**Density, mean nearest-neighbour distance and minimum direct gap for crystals of three elements**

Below you will find 14 crystals of three elements, each with its density, mean nearest-neighbour distance and minimum direct gap. These numbers were calculated, not measured: the method is PBEsol+D3(BJ), and the program is the unnamed code.

| crystal | structure | density (g/cm³) | mean nearest-neighbour distance (Å) | minimum direct gap (eV) |
|---|---|---|---|---|
| Sb2Te2S | R3m | 6.5 | 2.868 | 0.25 |
| Mg2Al2Se5 | P-3m1 | 4.2 | 2.440 | 1.34 |
| WMoS4 | P-6m2 | 6.9 | 2.384 | 1.66 |
| AlAuS2 | P6_3/mmc | 6.5 | 2.296 | 1.59 |
| SrSnO3 | cubic perovskite | 6.4 | 2.184 | 2.46 |
| AlCuS2 | P6_3/mmc | 3.6 | 2.174 | 1.47 |
| KNbO3 | P4mm | 4.8 | 2.093 | 2.43 |
| Mg2ZnO3 | P-3m1 | 4.9 | 2.089 | 3.32 |
| Mg2SnO4 | spinel | 5.0 | 1.994 | 2.10 |
| AlAgO2 | P6_3/mmc | 6.5 | 1.949 | 2.71 |
| Mg2TiO4 | spinel | 3.7 | 1.896 | 4.61 |
| AlCuO2 | P6_3/mmc | 5.2 | 1.855 | 2.46 |
| Mg2SiO4 | spinel | 3.6 | 1.775 | 5.13 |
| Si2N2O | Cmc2_1 | 2.8 | 1.666 | 5.09 |

Of all the crystals in the table, Mg2SiO4 has the largest minimum direct gap, 5.13 eV, and Sb2Te2S has the smallest, 0.25 eV. There is a tendency here: a larger mean nearest-neighbour distance usually goes along with a smaller minimum direct gap. SrSnO3 and Mg2SnO4 go against this. With 2.184 Å, SrSnO3 has the larger mean nearest-neighbour distance (for Mg2SnO4 it is 1.994 Å), but the minimum direct gap of SrSnO3, 2.46 eV, is larger than that of Mg2SnO4, 2.10 eV. Mg2ZnO3 and AlCuO2 are another exception: Mg2ZnO3 has the larger mean nearest-neighbour distance (2.089 Å against 1.855 Å), yet its minimum direct gap is larger than that of AlCuO2 (3.32 eV against 2.46 eV). On average, the minimum direct gap is 3.37 eV for the 9 crystals that contain oxygen and 1.26 eV for the remaining ones.